For 9 crystals of space group Amm2, the table reports volume per atom, effective electron mass and effective hole mass as obtained from calculations with PBEsol. These calculations were carried out in VASP.

| crystal | volume per atom (Å³) | electron mass (mₑ) | hole mass (mₑ) |
|---|---|---|---|
| Sc2Al3InN6 | 10.1 | 0.438 | 0.7 |
| Mg3CdH6F2 | 10.9 | 0.505 | 0.9 |
| KScTi2O6 | 11.7 | 2.008 | 1.6 |
| ZrSn2Pb3O9 | 14.0 | 0.454 | 1.0 |
| Ba2TiPbO6 | 14.5 | 0.570 | 1.2 |
| AlIn3P4 | 24.1 | 0.095 | 0.2 |
| Al2In2SbP3 | 24.8 | 0.116 | 0.2 |
| Ag2Bi2TeSCl4 | 25.5 | 0.319 | 1.0 |
| Cd4Te2SeS | 30.2 | 0.051 | 0.1 |

Cd4Te2SeS shows the largest volume per atom in the table, with 30.2 Å³. Sc2Al3InN6 lies at the other end, with 10.1 Å³. The data show a tendency for the effective electron mass and the volume per atom to move in opposite directions. A crystal with a larger effective electron mass mostly has a smaller volume per atom. A counterexample is found in Ba2TiPbO6 and Sc2Al3InN6. With 0.570 mₑ against 0.438 mₑ, Ba2TiPbO6 has the larger effective electron mass. With 14.5 Å³ against 10.1 Å³, its volume per atom is still larger than that of Sc2Al3InN6. The 3 crystals that contain oxygen have a mean volume per atom of 13.4 Å³. The remaining crystals average 20.9 Å³.